## Electron affinity and mean nearest-neighbour distance across films with (100) faces

For 10 films with (100) faces I calculated the electron affinity and mean nearest-neighbour distance with LDA, using the unnamed code, and collected the results in the table below.

| crystal | crystal structure | film | electron affinity (eV) | mean nearest-neighbour distance (Å) |
|---|---|---|---|---|
| GaIn3Te4(100) | I-42m | 12.3 Å | 4.81 | 2.8289 |
| Te5Se(100) | C2 | 17.6 Å | 4.75 | 2.7476 |
| Cs2TiIBrCl4(100) | I4mm | 11.1 Å | 4.99 | 2.6317 |
| Sr2HfSnO6(100) | I4/m | 8.5 Å | 3.71 | 2.0848 |
| SrLaCuO4(100) | I4mm | 3.8 Å | 4.58 | 2.0662 |
| HfO2(100) | P4_2/nmc | 3.5 Å | 2.55 | 1.9650 |
| Al2GaInN4(100) | I-4 | 11.3 Å | 4.67 | 1.8655 |
| TiO2(100) | C2/m | 11.5 Å | 5.00 | 1.8251 |
| MnO2(100) | Pnma | 4.5 Å | 6.50 | 1.7833 |
| SiGeN2O(100) | P2_1 | 9.5 Å | 3.99 | 1.6694 |

Of all the entries, HfO2(100) has the smallest electron affinity (2.55 eV), while MnO2(100) has the largest (6.50 eV). In this table I can't see any clear relation between electron affinity and mean nearest-neighbour distance. The electron affinity hardly separates Te5Se(100) (4.75 eV) from Al2GaInN4(100) (4.67 eV), but the mean nearest-neighbour distance does: 2.7476 Å for the first and 1.8655 Å for the second.